Point defects in crystals that contain molybdenum compared by change in volume per atom and distance to the site's neighbours

Here we look at 11 point defects in crystals that contain molybdenum. For each one, the change in volume per atom and distance to the site's neighbours were computed with PBE+D3(BJ), using VASP, and the results are collected in the table.

| crystal | crystal structure | defect | change in volume (%) | mean distance to neighbours (Å) |
|---|---|---|---|---|
| WMo3Se7S | P3m1 | I-doped, cell of 36 atoms | 0.959 | 2.77 |
| ReMo3S8 | Pmm2 | 12.5% Br | 2.976 | 2.66 |
| WMoTeS3 | P3m1 | N-doped, +3% biaxial strain in the (0001) plane, cell of 24 atoms | −0.470 | 2.05 |
| Mo4Se5S3 | Cm | 20% P | −2.615 | 2.39 |
| ReMoS4 | C2/m | Se-doped, cell of 24 atoms | 1.294 | 2.54 |
| W3MoSe3S5 | Cm | 20% P | −1.116 | 2.43 |
| Mo2Se3S | P-6m2 | 16.7% I | 3.519 | 2.83 |
| ReWMo2S8 | Pmm2 | Sc-doped, cell of 24 atoms | 1.343 | 2.47 |
| Mo4SeS7 | P3m1 | 14.3% N | −4.403 | 2.05 |
| Mo4TeSe3S4 | P3m1 | Ta-doped, cell of 36 atoms | 0.483 | 2.59 |
| W2Mo2Se5S3 | P3m1 | Sc-doped, cell of 36 atoms | 1.335 | 2.60 |

There is a tendency here, though not a strict law. A larger change in volume per atom generally goes with a larger distance to the site's neighbours. Sc-doped ReWMo2S8 and I-doped WMo3Se7S run against this tendency. Sc-doped ReWMo2S8 has the larger change in volume per atom of the two (1.343 % and 0.959 %), while its distance to the site's neighbours is smaller (2.47 Å and 2.77 Å). The 3 crystals that contain rhenium have a mean change in volume per atom of 1.871 %. For the others the mean is −0.288 %.